Calculated Poisson's ratio, longitudinal speed of sound, bulk modulus and elastic constant C11 of crystals that contain tungsten

Listed below are the Poisson's ratio, longitudinal speed of sound, bulk modulus and elastic constant C11 of 18 crystals that contain tungsten, as calculated with PET-OMat-S in UPET.

| crystal | structure | Poisson's ratio | longitudinal speed of sound (km/s) | bulk modulus (GPa) | C11 (GPa) |
|---|---|---|---|---|---|
| Rb2WCl6 | Fm-3m | 0.3125 | 2.3 | 12 | 16 |
| AlW4S8 | F-43m | 0.3065 | 4.5 | 92 | 138 |
| ZrWSi | P3m1 | 0.3585 | 4.7 | 143 | 196 |
| CoCuW2 | P4/mmm | 0.3410 | 4.7 | 226 | 438 |
| WMoSb2 | P-6m2 | 0.2834 | 4.7 | 145 | 187 |
| CoW4P | P4/mcc | 0.3410 | 5.1 | 278 | 410 |
| AlNiCuW | P4mm | 0.3035 | 5.3 | 184 | 277 |
| ZrWN | P3m1 | 0.3230 | 5.5 | 223 | 366 |
| TiNi4W | F-43m | 0.2999 | 5.7 | 207 | 316 |
| ZrHf2WO8 | P-4m2 | 0.2793 | 5.8 | 186 | 382 |
| HfCrW2N2 | P4mm | 0.2847 | 5.8 | 289 | 457 |
| WMoB | P3m1 | 0.2951 | 5.9 | 261 | 428 |
| HfWN2 | P-6 | 0.2743 | 5.9 | 283 | 455 |
| TaWC2 | P4/mmm | 0.2894 | 6.2 | 340 | 547 |
| HfCrWC3 | P3m1 | 0.2453 | 6.4 | 263 | 473 |
| Ta2Nb2CrWN6 | P-6 | 0.3038 | 6.4 | 276 | 421 |
| ScWC2 | P6_3/mmc | 0.2244 | 6.9 | 232 | 479 |
| WSi4C5 | R3m | 0.2435 | 8.5 | 213 | 416 |

Crystals with a higher bulk modulus mostly have a higher elastic constant C11 as well, though the rule does not hold for every pair. Against this tendency, CoW4P has a higher bulk modulus than CoCuW2 (278 GPa against 226 GPa) but a lower elastic constant C11 (410 GPa against 438 GPa).

Likewise, HfWN2 has a higher bulk modulus than ScWC2 (283 GPa and 232 GPa, respectively), while its elastic constant C11 is lower than that of ScWC2 (455 GPa against 479 GPa). The 3 crystals that contain chromium have a mean bulk modulus of 276 GPa. For the others, the mean is 202 GPa.